We used VASP with r2SCAN to calculate the minimum direct gaps of 7 crystals that contain sulfur, and the table summarizes what came out. Each structure was first relaxed with PBE, and these calculations started from the result. The mean atomic mass listed in the table is taken from the formula rather than from the calculations.

| crystal | structure | mean atomic mass (u) | minimum direct gap (eV) |
|---|---|---|---|
| Li2SO4 | P2_1/c | 16 | 6.753 |
| ScTlS2 | P6_3/mmc | 78 | 2.018 |
| In4Te3S | Cmmm | 109 | 0.340 |
| Mg2SeS | P-4m2 | 40 | 3.373 |
| CdS | R3m | 72 | 1.516 |
| Cd2SeS | R-3m | 84 | 0.342 |
| Pb5SeS4 | C2/m | 124 | 0.755 |

There is a general tendency for the mean atomic mass to be lower where the minimum direct gap is larger. ScTlS2 and CdS go against this tendency: with a minimum direct gap of 2.018 eV, ScTlS2 exceeds CdS (1.516 eV) in this respect, yet its mean atomic mass, 78 u, is higher than that of CdS, 72 u.